Crystals that contain mercury: longitudinal speed of sound and volume per atom

The table below gives the longitudinal speed of sound and volume per atom of 11 crystals that contain mercury, as calculated with PET-OMat-S in UPET 0.3.1.

| crystal | longitudinal speed of sound (km/s) | volume per atom (Å³) |
|---|---|---|
| MgHgSe2 (P-4m2) | 3.4 | 28.83 |
| MgHgW2O8 (P2) | 4.6 | 12.70 |
| BeHg2S3 (Imm2) | 3.8 | 21.95 |
| Zn2CdHgS4 (P1) | 4.2 | 23.19 |
| Cd2Hg2TeSeS2 (Amm2) | 3.2 | 29.92 |
| Mg2CdHgTe4 (Cm) | 3.2 | 35.52 |
| CdHgSeS (Pmm2) | 3.3 | 28.42 |
| Hg4TeS3 (P-43m) | 3.0 | 29.37 |
| HgCdTe2 (P3m1) | 2.8 | 36.69 |
| Mg2Hg2Te3S (Pmm2) | 3.2 | 32.69 |
| Zn3HgTe2SeS (Cm) | 3.5 | 27.29 |

- The values of volume per atom lie between 12.70 Å³, found for MgHgW2O8, and 36.69 Å³, found for HgCdTe2.
- The longitudinal speed of sound generally decreases as the volume per atom increases. Where the volume per atom is larger, the longitudinal speed of sound is for the most part lower.
- The tendency does not hold for Mg2CdHgTe4 and Hg4TeS3. With a volume per atom of 35.52 Å³, Mg2CdHgTe4 lies above Hg4TeS3 at 29.37 Å³, yet the longitudinal speed of sound of Mg2CdHgTe4 is higher, with 3.2 km/s against 3.0 km/s.

These calculations leave open whether every crystal listed can be synthesised. Several of them exist only on paper.